### Drude plasma energy and longitudinal speed of sound for a set of crystals of space group I4/mmm

This table holds calculated Drude plasma energy and longitudinal speed of sound for 6 crystals of space group I4/mmm. The method is PBEsol, the program VASP 6.6.1.

```
crystal   Drude plasma energy (eV)  longitudinal speed of sound (km/s)
Al3Ru2                        4.31                                 7.0
TiAl3                         4.22                                 8.3
LuRu2Si2                      4.72                                 5.5
ScNi2Si2                      5.11                                 6.7
TiW2                          6.44                                 4.6
Hf2TaC3                       5.61                                 6.5
```

Longitudinal speed of sound and Drude plasma energy tend to move in opposite directions, a higher longitudinal speed of sound mostly paired with a lower Drude plasma energy. One exception is ScNi2Si2. Its longitudinal speed of sound is higher than that of LuRu2Si2, 6.7 km/s against 5.5 km/s, but its Drude plasma energy is higher, 5.11 eV against 4.72 eV. The Drude plasma energy ranges from 4.22 eV for TiAl3 to 6.44 eV for TiW2.